The table lists surface energy and mean nearest-neighbour distance for 7 films that contain oxygen. I calculated all values with SevenNet-0 in SevenNet 0.13.0.

| crystal | crystal structure | film | surface energy (J/m²) | mean nearest-neighbour distance (Å) |
|---|---|---|---|---|
| MoSO(110) | half-Heusler | 9.8 Å | −0.37 | 2.144 |
| Ta2O5(010) | Pmmn | 19.5 Å | 0.61 | 1.936 |
| MgCO3(110) | Pnma | 7.0 Å | 0.64 | 1.436 |
| LaAlO3(11-20) | R-3c | 10.7 Å | 1.18 | 1.982 |
| Al2Si2O7(001) | C2/c | 4.4 Å | 1.34 | 1.638 |
| Mg2ZnCdO4(11-20) | R-3m | 4.6 Å | 1.68 | 2.094 |
| ZnSb2O6(001) | P4_2/mnm | 18.7 Å | 1.73 | 1.992 |

The surface energy is highest for ZnSb2O6(001), with 1.73 J/m², and lowest for MoSO(110), with −0.37 J/m². Sorting by surface energy gives no clear order in the mean nearest-neighbour distance.